Calculated density of states near the Fermi level and net spin moment per atom for single layers

For 10 single layers, we calculated the density of states near the Fermi level and net spin moment per atom with PBEsol, using FLEUR. The results are collected in the table that follows. Before these calculations, each structure was relaxed with another method, PBE.

| crystal | DOS within 0.2 eV of the Fermi level (states/eV per atom) | net moment per atom (μB) |
|---|---|---|
| FeCl2 | 0.84 | 1.333 |
| PtMoTe4 | 0.79 | 0.000 |
| TiCl3 | 0.77 | 0.250 |
| VMoSe4 | 0.70 | 0.000 |
| VSbSe4 | 0.69 | 0.137 |
| Fe2AsI | 0.61 | 1.326 |
| NbCrS4 | 0.54 | 0.445 |
| HfVS4 | 0.49 | 0.168 |
| NbCrTe4 | 0.46 | 0.405 |
| NbCrSe4 | 0.44 | 0.410 |

The density of states near the Fermi level ranges from 0.44 states/eV per atom for NbCrSe4 up to 0.84 states/eV per atom for FeCl2. Among these crystals, no consistent link between the net spin moment per atom and the density of states near the Fermi level stands out. Although FeCl2 and Fe2AsI share almost the same net spin moment per atom, 1.333 μB and 1.326 μB, the density of states near the Fermi level of FeCl2 is 0.84 states/eV per atom and that of Fe2AsI is 0.61 states/eV per atom.